The table below holds 11 crystals that contain silicon. Its columns give the maximum zone-centre phonon frequency without LO shift and density of states near the Fermi level. The values come from calculations with PBEsol in VASP.

| crystal | max. phonon at Γ, no LO shift (cm⁻¹) | DOS within 0.2 eV of the Fermi level (states/eV per atom) |
|---|---|---|
| NiIrSi (half-Heusler) | 270.0 | 0.810 |
| TaPdSi (P-62m) | 391.4 | 0.789 |
| BaSi2 (P6/mmm) | 433.0 | 0.566 |
| FeSi2 (P4/mmm) | 553.8 | 0.361 |
| TiPdSi2 (P2_1/m) | 449.9 | 0.341 |
| HfTiSi4 (F222) | 404.9 | 0.339 |
| NiRuSi2 (P4/mmm) | 450.6 | 0.338 |
| Y3Si2I (P-3m1) | 289.3 | 0.332 |
| Si5C (P3m1) | 720.0 | 0.133 |
| Si6SnC (R3m) | 568.2 | 0.112 |
| Si4PbC5 (P3m1) | 909.5 | 0.045 |

Crystals with a higher maximum zone-centre phonon frequency without LO shift mostly have a lower density of states near the Fermi level. This is a tendency, not a strict rule. One exception is FeSi2 against Y3Si2I. FeSi2 has the higher maximum zone-centre phonon frequency without LO shift (553.8 cm⁻¹ against 289.3 cm⁻¹). Yet its density of states near the Fermi level is higher: 0.361 states/eV per atom against 0.332 states/eV per atom. Consider the 3 crystals that contain carbon. Their maximum zone-centre phonon frequency without LO shift averages 732.6 cm⁻¹. For all other crystals, the average is 405.4 cm⁻¹. The range of the maximum zone-centre phonon frequency without LO shift runs from 270.0 cm⁻¹ for NiIrSi to 909.5 cm⁻¹ for Si4PbC5.